## Gold-doped crystals, calculated change in volume per atom, distance to the site's neighbours and substitution energy

The following table contains calculated values of the change in volume per atom, distance to the site's neighbours and substitution energy for 7 gold-doped crystals. The calculations were carried out in SevenNet with SevenNet-l3i5.

| crystal | crystal structure | defect | change in volume (%) | mean distance to neighbours (Å) | substitution energy (eV) |
|---|---|---|---|---|---|
| Li | R-3m | Au-doped, cell of 48 atoms | −2.038 | 2.90 | −1.54 |
| MgGeP2 | I-42d | Au-doped, cell of 40 atoms | −0.895 | 2.47 | 1.31 |
| CdS | rock salt | Au-doped, cell of 32 atoms | 0.656 | 2.69 | 1.49 |
| Pd | fcc | Au-doped, cell of 27 atoms | 0.657 | 2.82 | −0.28 |
| ZnCu2SiSe4 | I-4 | Au-doped, cell of 32 atoms | 0.816 | 2.58 | 1.61 |
| Al3Pd2 | P-3m1 | Au-doped, cell of 30 atoms | 0.830 | 2.78 | 0.86 |
| Ta2O5 | Cmmm | Au-doped, cell of 28 atoms | 0.851 | 2.07 | 12.07 |

The highest substitution energy in the table is found for Au-doped Ta2O5 (12.07 eV), the lowest for Au-doped Li (−1.54 eV). A higher substitution energy tends to go with a smaller distance to the site's neighbours in this table. An exception is found in Au-doped CdS and Au-doped MgGeP2: Au-doped CdS has the higher substitution energy of the two (1.49 eV against 1.31 eV), yet its distance to the site's neighbours is larger than that of Au-doped MgGeP2 (2.69 Å against 2.47 Å). All defects were treated as neutral. Their energies are given for atoms exchanged with the pure elements.